**Computed surface energy and mean nearest-neighbour distance of films with (001) faces that contain silicon**

This entry records surface energy and mean nearest-neighbour distance of 6 films with (001) faces that contain silicon. The values were calculated with MACE-MPA-0, using MACE 0.3.16.

```
crystal        crystal structure    film  surface energy (J/m²)  mean nearest-neighbour distance (Å)
SiO2(001)               P4_12_12   5.3 Å                  1.900                                1.581
FeSi(001)                  P2_13  13.3 Å                  2.084                                2.286
MnSi(001)                  P2_13   6.7 Å                  1.969                                2.356
PtIrSi2(001)              P2_1/m  12.2 Å                  1.655                                2.423
PdSi(001)                   Pnma  18.3 Å                  1.469                                2.459
Cr2MoSi6(001)               C222  19.3 Å                  1.693                                2.470
```

The surface energy ranged from 1.469 J/m² for PdSi(001) to 2.084 J/m² for FeSi(001). In most pairs of crystals, the one with the larger mean nearest-neighbour distance had the lower surface energy. Against this tendency, FeSi(001) had a larger mean nearest-neighbour distance than SiO2(001) (2.286 Å and 1.581 Å) but a higher surface energy (2.084 J/m² and 1.900 J/m²).